Listed below are the calculated band gap, volume per atom and effective electron mass of 9 crystals of space group I4/mmm. All values come from r2SCAN calculations carried out in VASP 6.6.1.

| crystal | band gap (eV) | volume per atom (Å³) | electron mass (mₑ) |
|---|---|---|---|
| Lu2MgO4 | 3.896 | 11.48 | 0.5 |
| Li2La2Si3O10 | 3.235 | 10.35 | 1.2 |
| Ca4ZnO5 | 3.105 | 13.11 | 0.5 |
| MgSc2O4 | 2.895 | 10.79 | 0.8 |
| Cs2CdSnBr2Cl4 | 1.865 | 33.45 | 0.3 |
| Cd4CF4 | 1.673 | 13.62 | 0.2 |
| Ba3Ga2O6 | 1.344 | 15.48 | 0.4 |
| Cs2Sn2BrCl5 | 0.829 | 35.24 | 0.2 |
| Pb4TeSe2S | 0.482 | 30.25 | 0.2 |

Separating the 5 crystals that contain oxygen from the rest gives a mean effective electron mass of 0.7 mₑ for the former and 0.2 mₑ for the latter. On the whole, a larger volume per atom goes together with a smaller effective electron mass in this table. An exception is found in Cs2CdSnBr2Cl4 and Cd4CF4: although the volume per atom of Cs2CdSnBr2Cl4 is larger (33.45 Å³ against 13.62 Å³), its effective electron mass is larger than that of Cd4CF4 (0.3 mₑ against 0.2 mₑ).

It should be borne in mind that such calculations do not establish whether every one of these crystals can be made. Some are known only on paper.